Computed electron affinity and band gap of films that contain oxygen

The table lists electron affinity and band gap for 12 films that contain oxygen, all calculated with HSE06@PBE in GPAW 26.7.0. Before these calculations, the structures had been relaxed with PBE.

| crystal | crystal structure | film | electron affinity (eV) | band gap (eV) |
|---|---|---|---|---|
| LaClO(100) | P4/nmm | 10.3 Å | 0.621 | 6.085 |
| LaBO3(010) | P2_1/m | 5.1 Å | 1.849 | 5.879 |
| MgO(100) | P4_2/mnm | 13.9 Å | 2.324 | 4.502 |
| LuTaO4(010) | C2/c | 5.4 Å | 2.782 | 5.652 |
| SrMoO4(001) | I4_1/a | 12.2 Å | 2.917 | 5.473 |
| Al3InO6(100) | – | 12 Å, In at the surface | 3.105 | 4.638 |
| SiO2(10-10) | R32 | 9.3 Å | 3.659 | 5.646 |
| MgZn3O4(010) | Cm | 4.9 Å | 3.752 | 3.564 |
| MgTa2O6(001) | P4_2/mnm | 9.3 Å | 4.286 | 4.613 |
| ZnSnO3(100) | C2/m | 6.3 Å | 5.410 | 2.210 |
| SnO2(0001) | P3_221 | 8.5 Å | 5.625 | 3.284 |
| GeO2(001) | Pa-3 | 7.1 Å | 6.197 | 3.084 |

A tendency showed between electron affinity and band gap: as one rose, the other mostly fell. Against this tendency, SiO2(10-10) had a larger electron affinity than MgO(100) (3.659 eV and 2.324 eV) but a larger band gap (5.646 eV and 4.502 eV). Of the crystals listed, LaClO(100) had the largest band gap, 6.085 eV, and ZnSnO3(100) the smallest band gap, 2.210 eV.